Table of densities of states near the Fermi level, crystals of space group Cmmm

For 10 crystals of space group Cmmm, the densities of states near the Fermi level were calculated with PBE in Quantum ESPRESSO. The values are given below. The crystal structures had been relaxed beforehand with LDA. The column of mean atomic mass was obtained from the formula alone.

| crystal | DOS within 0.2 eV of the Fermi level (states/eV per atom) | mean atomic mass (u) |
|---|---|---|
| Al2W | 0.573 | 79.27 |
| VMnO4 | 0.472 | 28.31 |
| NbSbS4 | 0.296 | 57.15 |
| TaRe | 0.510 | 183.58 |
| VFeO4 | 0.660 | 28.46 |
| NbWO4 | 0.467 | 56.79 |
| NbSbTe4 | 0.472 | 120.84 |
| NaSrTa2O6 | 0.174 | 56.85 |
| VCrO4 | 0.335 | 27.82 |
| VCoO4 | 0.463 | 28.98 |

The density of states near the Fermi level is of no clear help in judging the mean atomic mass for these crystals. A clear difference in the mean atomic mass (120.84 u against 28.98 u) is found between NbSbTe4 and VCoO4, despite almost equal densities of states near the Fermi level (0.472 states/eV per atom against 0.463 states/eV per atom).